# Niobium-doped crystals that contain sulfur: distance to the site's neighbours and change in volume per atom

The table lists distance to the site's neighbours and change in volume per atom for 11 niobium-doped crystals that contain sulfur, calculated at the rev-vdW-DF2 level with VASP.

| crystal | crystal structure | defect | mean distance to neighbours (Å) | change in volume (%) |
|---|---|---|---|---|
| Hf2Se3S | P3m1 | Nb-doped, cell of 24 atoms | 2.5786 | −1.774 |
| WMoS4 | P-6m2 | Nb-doped, +1.6% biaxial strain in the (0001) plane, cell of 24 atoms | 2.4508 | −1.028 |
| Ti2TeSe2S | P3m1 | Nb-doped, cell of 24 atoms | 2.6858 | −0.118 |
| TaMoSe2S2 | P-6m2 | Nb-doped, cell of 24 atoms | 2.4790 | 0.012 |
| HfTiS4 | P-3m1 | Nb-doped, cell of 24 atoms | 2.4830 | 0.072 |
| WMoTe2S2 | P-6m2 | Nb-doped, cell of 24 atoms | 2.7515 | 0.199 |
| Mo2Te3S | P-3m1 | Nb-doped, cell of 36 atoms | 2.7628 | 0.225 |
| WMoSeS3 | P3m1 | Nb-doped, cell of 24 atoms | 2.4537 | 0.243 |
| MoS2 | P6_3/mmc | Nb-doped, cell of 24 atoms | 2.4405 | 0.288 |
| WMoTe3S | P3m1 | Nb-doped, cell of 24 atoms | 2.6328 | 0.855 |
| HfVS4 | P-3m1 | Nb-doped, cell of 24 atoms | 2.4760 | 1.901 |

The change in volume per atom appears unrelated to the distance to the site's neighbours within this set. The distance to the site's neighbours barely separates Nb-doped HfTiS4 (2.4830 Å) from Nb-doped HfVS4 (2.4760 Å), whereas the change in volume per atom does: 0.072 % against 1.901 %.

Extremes of distance to the site's neighbours: Nb-doped Mo2Te3S at 2.7628 Å and Nb-doped MoS2 at 2.4405 Å. Averaged over the 4 crystals that contain tellurium, the distance to the site's neighbours is 2.7082 Å. The remaining crystals average 2.4802 Å.